Calculated defect formation energy, maximum shift of a host atom and outward shift of the neighbours of point defects in crystals that contain palladium

The table lists the defect formation energy, maximum shift of a host atom and outward shift of the neighbours of 7 point defects in crystals that contain palladium, calculated with rev-vdW-DF2 in VASP 6.6.1.

| crystal | crystal structure | defect | defect formation energy (eV) | max. shift of a host atom (Å) | mean outward shift of neighbours (Å) |
|---|---|---|---|---|---|
| PdPtTe2 | R3m | Pd-on-Pt antisite, cell of 28 atoms | 0.04 | 0.012 | 0.00 |
| Pd2TeSe3 | Pc | Se-on-Te antisite, cell of 24 atoms | 0.04 | 0.102 | -0.07 |
| Ta2PdSe6 | C2/m | Se vacancy (site 3 of 3), cell of 26 atoms | 2.73 | 0.119 | 0.05 |
| PdS2 | Pbca | S-on-Pd antisite, cell of 24 atoms | 2.49 | 0.134 | 0.09 |
| PdSeS | P2_1/c | Pd vacancy (site 1 of 2), cell of 23 atoms | 1.37 | 0.190 | 0.05 |
| PdPtSe2S2 | P2_1/c | Se-on-Pd antisite, cell of 24 atoms | 1.59 | 0.231 | 0.19 |
| Ta2PdS6 | C2/m | S vacancy (site 1 of 3), cell of 26 atoms | 2.08 | 0.272 | 0.14 |

Across the table the maximum shift of a host atom ranges from 0.012 Å for the Pd-on-Pt antisite in PdPtTe2 to 0.272 Å for the S vacancy in Ta2PdS6. The outward shift of the neighbours mostly follows the maximum shift of a host atom. A crystal whose maximum shift of a host atom is larger usually also has a larger outward shift of the neighbours. The tendency does not hold for the Se-on-Te antisite in Pd2TeSe3 and the Pd-on-Pt antisite in PdPtTe2. With a maximum shift of a host atom of 0.102 Å against 0.012 Å, the Se-on-Te antisite in Pd2TeSe3 still has an outward shift of the neighbours of -0.07 Å, which is smaller than the 0.00 Å of the Pd-on-Pt antisite in PdPtTe2. Only neutral defects are considered. Their energies assume atoms are exchanged with the pure elements.